**Point defects in crystals that contain antimony: maximum gap near the Fermi level and defect formation energy**

This table shows the maximum gap near the Fermi level and defect formation energy of 14 point defects in crystals that contain antimony. None of the values is measured: all were calculated in GPAW 26.7.0 with PBEsol.

| crystal | crystal structure | defect | max. gap near the Fermi level (eV) | defect formation energy (eV) |
|---|---|---|---|---|
| Al3GaSb4 | P-43m | Al vacancy, cell of 31 atoms | 0.215 | 2.634 |
| GaIn2SbAs2 | P3m1 | In vacancy (site 4 of 4), cell of 35 atoms | 0.244 | 1.501 |
| Bi2Sb2Te5Se | – | Te-on-Sb antisite (next to 6 Te), sheet, cell of 20 atoms | 0.297 | 0.960 |
| InBi2SbTe6 | – | Sb-on-Bi antisite (site 1 of 2), sheet, cell of 20 atoms | 0.303 | 0.205 |
| Al7Sb3As4 | R3m | As interstitial, cell of 43 atoms | 0.391 | 2.413 |
| Sb2Te2S | – | S vacancy, sheet, cell of 34 atoms | 0.400 | 1.369 |
| InSbTe2Se | – | Te-on-Se antisite, sheet, cell of 35 atoms | 0.432 | 0.411 |
| Al4SbAs2P | Pmm2 | Sb-on-P antisite, cell of 32 atoms | 0.561 | 1.104 |
| B3SbAsP | P3m1 | As vacancy, cell of 23 atoms | 0.575 | 4.035 |
| Al4Sb3P | P-43m | Al vacancy, cell of 31 atoms | 0.579 | 2.409 |
| BiSbTe3 | – | Sb-on-Te antisite (next to 3 Bi and 3 Sb), sheet, cell of 20 atoms | 0.605 | 1.122 |
| NaSbO2 | C2/c | O vacancy, cell of 31 atoms | 0.695 | 3.691 |
| Al3InSb4 | Amm2 | Al-on-In antisite, cell of 32 atoms | 0.918 | -0.132 |
| Al3SbAs2 | I-4m2 | As-on-Sb antisite, cell of 30 atoms | 1.187 | -0.698 |

In this table the defect formation energy and the maximum gap near the Fermi level show no clear relation to each other. The mean defect formation energy is 0.496 eV for the 4 crystals that contain indium, and 1.904 eV for those that do not.

These energies describe neutral defects, where any added or removed atoms are exchanged with the pure elements.